## Elastic constant C11 and transverse speed of sound of crystals of space group Fm-3m

For 12 crystals of space group Fm-3m, the elastic constant C11 and transverse speed of sound were calculated with PBEsol in the unnamed plane-wave code, and the results are collected below. The column with the mean atomic mass comes from the formula of each crystal, not from the calculations.

| crystal | C11 (GPa) | mean atomic mass (u) | transverse speed of sound (km/s) |
|---|---|---|---|
| Cs2WCl6 | 19 | 73.6 | 1.2 |
| Cs2GePbI6 | 47 | 130.7 | 1.4 |
| AuPt7 | 327 | 195.3 | 1.7 |
| AlAg7 | 150 | 97.8 | 2.0 |
| LiRePb2O6 | 144 | 70.4 | 2.1 |
| Cu7Pd | 221 | 68.9 | 2.6 |
| Ni6Cu2C | 296 | 54.6 | 2.9 |
| Sc6In2O | 127 | 57.3 | 3.1 |
| Zn2Ni6C | 295 | 55.0 | 3.1 |
| TiRh7 | 437 | 96.0 | 3.8 |
| BaTi2PbO6 | 316 | 53.6 | 3.9 |
| K2ZrRuO6 | 372 | 36.6 | 4.6 |

On the whole, the elastic constant C11 is higher where the transverse speed of sound is higher, although the rule is not strict. One exception is Sc6In2O, which has a higher transverse speed of sound than AuPt7 (3.1 km/s against 1.7 km/s) but a lower elastic constant C11 (127 GPa against 327 GPa). At 437 GPa, the elastic constant C11 of TiRh7 is the highest in the table. At the other end stands Cs2WCl6, whose elastic constant C11 of 19 GPa is the lowest.